Crystals that contain niobium: density and mean nearest-neighbour distance

The density and mean nearest-neighbour distance below were calculated for 13 crystals that contain niobium with HSE06, using the unnamed code. The mean atomic mass column is derived from the formula, not computed.

```
crystal             density (g/cm³)  mean atomic mass (u)  mean nearest-neighbour distance (Å)
ZrNb3N4 (Pm-3m)                8.17                    53                                2.212
NbS (NiAs type)                6.80                    62                                2.506
Nb2SeS (Pmm2)                  7.49                    74                                2.517
Nb3Ru (Fm-3m)                  9.63                    95                                2.771
NbSe (WC type)                 8.20                    86                                2.619
SrCa3Nb2O9 (P-3m1)             3.98                    36                                2.076
NbVN2 (P3m1)                   6.17                    43                                1.876
Nb2CN (Imm2)                   8.01                    53                                2.214
La2TaNbS8 (C2)                 4.78                    67                                2.449
NbCo2Rh (P4/mmm)              10.44                    78                                2.601
NbSi2 (Cmcm)                   5.57                    50                                2.514
HfNbC (Cm)                    10.45                    94                                2.198
ZrNbCN (R3m)                   7.57                    53                                2.236
```

HfNbC tops the table in density with 10.45 g/cm³, while SrCa3Nb2O9 is at the bottom with 3.98 g/cm³. A higher density tends to go with a higher mean atomic mass. Compare ZrNb3N4 and Nb2SeS: the density of ZrNb3N4 is higher (8.17 g/cm³ against 7.49 g/cm³), but its mean atomic mass is lower (53 u against 74 u). Although the atoms of Nb2SeS are heavier, its volume per atom of 16.4 Å³ against 10.8 Å³ for ZrNb3N4 more than makes up for it, so Nb2SeS is the less dense of the two. The density of ZrNb3N4 and of NbSe is almost equal, 8.17 g/cm³ and 8.20 g/cm³, yet the mean atomic mass differs clearly, 53 u against 86 u.